Crystals of space group Fddd, calculated minimum optical phonon frequency, volume per atom, lattice parameter c and lattice parameter b

Listed are 6 crystals of space group Fddd with their minimum optical phonon frequency, volume per atom, lattice parameter c and lattice parameter b, as calculated with PBE in VASP.

| crystal | min. optical phonon at Γ (cm⁻¹) | volume per atom (Å³) | c (Å) | b (Å) |
|---|---|---|---|---|
| VSi2 | 197 | 12.8 | 8.409 | 8.02 |
| TaSi2 | 140 | 14.8 | 8.661 | 8.53 |
| HfSi2 | 125 | 16.2 | 8.910 | 8.63 |
| Na2TeO4 | 48 | 16.2 | 12.949 | 10.82 |
| ZrAl2 | −73 | 19.0 | 9.812 | 8.33 |
| LiAuS | 24 | 19.4 | 11.308 | 9.14 |

The minimum optical phonon frequency ranges from −73 cm⁻¹ for ZrAl2 to 197 cm⁻¹ for VSi2. In most cases, the volume per atom decreases as the minimum optical phonon frequency increases.

An exception: the minimum optical phonon frequency of LiAuS is higher than that of ZrAl2 (24 cm⁻¹ against −73 cm⁻¹), whereas its volume per atom is larger (19.4 Å³ against 19.0 Å³). Averaged over the 3 crystals that contain silicon, the minimum optical phonon frequency is 154 cm⁻¹. For the rest it is 0 cm⁻¹.

Negative frequencies in the table denote imaginary modes, so the structure is not stable in this form.